This table contains 11 crystals with the rock-salt structure with their volume per atom and density, calculated with RPBE+D3(BJ) in VASP 6.6.1. Mean atomic masses are obtained from the formulas and are independent of the calculations.

```
crystal  volume per atom (Å³)  mean atomic mass (u)  density (g/cm³)
NiO                      8.99                 37.35              6.9
CdO                     12.18                 64.20              8.8
MgO                      8.42                 20.15              4.0
CaO                     12.08                 28.04              3.9
GaN                      8.88                 41.87              7.8
HfC                     11.24                 95.25             14.1
TiC                      8.87                 29.94              5.6
AlN                      7.62                 20.49              4.5
FeO                      9.47                 35.92              6.3
MnO                     11.04                 35.47              5.3
HfB                     12.30                 94.65             12.8
```

Volume per atom and mean atomic mass tend to rise together across the table. The tendency does not hold for CaO compared with GaN. Although CaO has the larger volume per atom (12.08 Å³, against 8.88 Å³ for GaN), its mean atomic mass of 28.04 u is lower than the 41.87 u of GaN. CdO and CaO have nearly the same volume per atom (12.18 Å³ and 12.08 Å³) but clearly different mean atomic mass (64.20 u and 28.04 u).